**Calculated Poisson's ratio, transverse speed of sound, elastic constant C11 and lattice parameter a for crystals of space group R3c**

Below are Poisson's ratio, transverse speed of sound, elastic constant C11 and lattice parameter a of 8 crystals of space group R3c. All values were calculated with PET-MAD-S 1.6 in UPET.

```
crystal  Poisson's ratio  transverse speed of sound (km/s)  C11 (GPa)  a (Å)
LiSbS3              0.27                               2.7       81.0  6.395
GaInS3              0.41                               1.8      123.0  6.385
AlInS3              0.30                               3.2      159.3  6.319
HfZnO3              0.30                               3.1      315.9  5.287
LiNbO3              0.26                               3.7      193.7  5.126
LiTaO3              0.22                               3.4      231.3  5.126
LiAgH3              0.29                               2.4       80.3  5.009
ZnSiO3              0.25                               5.2      525.5  4.846
```

Transverse speed of sound tends to be lower where Poisson's ratio is higher. One exception: the Poisson's ratio of AlInS3 is higher than that of LiSbS3, 0.30 against 0.27, yet its transverse speed of sound, 3.2 km/s, is higher than 2.7 km/s. Poisson's ratio is highest for GaInS3 (0.41) and lowest for LiTaO3 (0.22). Poisson's ratio averages 0.33 over the 3 crystals that contain sulfur and 0.26 over the remaining ones.